Below, 20 crystals of two elements are listed together with their bulk modulus, band gap, shear modulus and volume per atom. All values were computed in the unnamed plane-wave code with rVV10.

| crystal | structure | bulk modulus (GPa) | band gap (eV) | shear modulus (GPa) | volume per atom (Å³) |
|---|---|---|---|---|---|
| VCl2 | C2/m | 27.86 | 1.4 | 14.3 | 21.06 |
| YCu | CsCl type | 73.06 | 0.0 | 34.5 | 21.16 |
| GeCl2 | CdI2 type | 21.82 | 2.3 | 10.7 | 25.89 |
| GeS2 | P4_2/nmc | 34.91 | 0.7 | 17.4 | 22.74 |
| CoCl2 | C2/m | 29.39 | 0.4 | 13.7 | 20.67 |
| Ge2Te | P2_1/m | 36.33 | 0.0 | 18.4 | 29.21 |
| SiS2 | P4_2/nmc | 37.43 | 1.6 | 20.6 | 21.23 |
| MoO3 | Pnma | 56.69 | 1.9 | 43.3 | 12.92 |
| BP | zinc blende | 158.87 | 1.4 | 161.9 | 11.89 |
| TeSe | C2 | 27.25 | 0.3 | 14.9 | 30.98 |
| GaN | zinc blende | 166.97 | 1.4 | 101.6 | 11.94 |
| YIn | CsCl type | 58.00 | 0.0 | 21.8 | 26.85 |
| MnBr2 | R-3m | 23.72 | 1.6 | 10.7 | 26.82 |
| BAs | zinc blende | 127.48 | 1.3 | 123.4 | 14.12 |
| BN | wurtzite | 361.82 | 5.4 | 376.8 | 6.04 |
| ZnS | P6_222 | 76.21 | 1.2 | 38.5 | 18.49 |
| HgS | P3_221 | 24.80 | 1.1 | 13.3 | 25.07 |
| ZrTe2 | P6_3/mmc | 31.42 | 0.0 | 11.7 | 31.99 |
| SnO | P4/nmm | 39.32 | 0.4 | 22.2 | 18.71 |
| SnI2 | R-3m | 17.18 | 1.6 | 7.4 | 41.65 |

Shear modulus and bulk modulus are positively correlated in this set: crystals whose shear modulus is higher mostly have a higher bulk modulus. TeSe and ZrTe2 run counter to this tendency. With 14.9 GPa, TeSe has a higher shear modulus than ZrTe2 with 11.7 GPa, but a lower bulk modulus: 27.25 GPa compared with 31.42 GPa. Averaged over the 3 crystals that contain boron, the shear modulus is 220.7 GPa. For the remaining crystals the mean is 24.4 GPa. BN and SnI2 mark the two ends of the shear modulus range, at 376.8 GPa and 7.4 GPa respectively.